### Summary of density of states near the Fermi level, work function and maximum atomic spin moment for films that contain cobalt

For 10 films that contain cobalt, the density of states near the Fermi level, work function and maximum atomic spin moment were calculated with LDA in SIESTA 5.4.2. The results are given in the following table. Prior to these calculations, all structures were relaxed with PBEsol.

```
crystal          crystal structure    film  DOS within 0.2 eV of the Fermi level (states/eV per atom)  work function (eV)  max. spin moment of an atom (μB)
Co3B(100)                     Pnma   7.6 Å                                                        1.1                4.88                              1.56
CoPtO2(11-20)                 R-3m   5.6 Å                                                        0.8                5.04                              1.51
Co3PdPt2O6(010)               C2/m  12.7 Å                                                        0.5                4.76                              1.48
CoNi(11-20)                WC type   7.3 Å                                                        1.5                4.41                              1.89
Co2NiMo2(110)               I4/mmm   7.4 Å                                                        1.5                4.42                              0.97
MnCoSi(010)                   Pnma   3.6 Å                                                        0.9                4.51                              3.21
Co2Sb(100)                  P4/nmm   3.7 Å                                                        1.3                4.52                              1.60
FeCo2Ni(110)                P4/mmm   5.2 Å                                                        1.4                4.79                              2.89
CoPt(11-20)                   R-3m   6.7 Å                                                        1.4                4.92                              1.97
FeCoNi(100)                   I4mm   3.7 Å                                                        1.3                4.25                              2.96
```

The largest maximum atomic spin moment in the table belongs to MnCoSi(010) (3.21 μB). The smallest belongs to Co2NiMo2(110) (0.97 μB). The work function and the maximum atomic spin moment of these crystals do not appear to be related in any clear way.